**Calculated density of states near the Fermi level and work function of films that contain hafnium**

The table lists density of states near the Fermi level and work function for 12 films that contain hafnium, calculated with r2SCAN in VASP. Structures were relaxed beforehand with PBE.

```
crystal	crystal structure	film	DOS within 0.2 eV of the Fermi level (states/eV per atom)	work function (eV)
HfC(001)	rock salt	4.6 Å	0.10	3.10
HfPd3(0001)	P6_3/mmc	20.9 Å	0.14	4.83
HfNbC2(001)	–	9 Å, Hf at the surface	0.26	3.50
Hf2TiCN2(010)	Imm2	6.8 Å	0.27	2.67
Hf2CN(110)	P4/mmm	4.6 Å	0.32	2.53
Zr2HfN3(10-10)	P-3m1	5.6 Å	0.40	3.76
Hf3CN2(100)	C2/m	9.7 Å	0.41	3.34
ZrHfN2(001)	I4_1/amd	4.6 Å	0.50	2.72
HfPtSi2(010)	Pmc2_1	13.6 Å	0.50	3.52
Li2HfAg3(110)	–	13 Å, Hf at the surface	0.50	3.93
HfTi3N4(010)	C2/m	7.7 Å	0.51	3.07
HfTi2Ni3(100)	–	8 Å, Hf at the surface	0.71	2.89
```

The work function spans from 2.53 eV for Hf2CN(110) to 4.83 eV for HfPd3(0001). Sorting by the work function gives no clear trend in the density of states near the Fermi level. The work function of HfC(001) (3.10 eV) is close to that of HfTi3N4(010) (3.07 eV), while the densities of states near the Fermi level differ clearly (0.10 states/eV per atom and 0.51 states/eV per atom).